## Results for crystals that contain fluorine: band gap and formation energy

Below are 11 crystals that contain fluorine with their band gap and formation energy. The values come from calculations with PBE, run in VASP 6.6.1.

| crystal | structure | band gap (eV) | formation energy (eV/atom) |
|---|---|---|---|
| BaSrF4 | Imma | 6.31 | -3.888 |
| CaCdF4 | Pmmn | 4.13 | -3.055 |
| KSbF6 | P4_2/mcm | 4.89 | -2.570 |
| Cs2InTlF6 | Fm-3m | 3.99 | -2.537 |
| Li3ScCl4F2 | I4/mmm | 4.03 | -2.363 |
| KNaNiF4 | I4mm | 1.74 | -2.315 |
| Li2AuF5 | Cmcm | 1.39 | -1.980 |
| CaAgOF | P4/nmm | 0.33 | -1.954 |
| InBTeF4 | F-43m | 0.00 | -1.927 |
| LiAg5F6 | P-3m1 | 0.00 | -1.271 |
| TaInN2F2 | P-4m2 | 1.28 | -1.261 |

Crystals with a higher formation energy mostly have a smaller band gap. Compare TaInN2F2 and InBTeF4. The formation energy is higher for TaInN2F2 (-1.261 eV/atom) than for InBTeF4 (-1.927 eV/atom). The band gap is larger for TaInN2F2 (1.28 eV) than for InBTeF4 (0.00 eV). The formation energy ranges from -3.888 eV/atom for BaSrF4 to -1.261 eV/atom for TaInN2F2. With PBE, calculated band gaps tend to be smaller than measured values.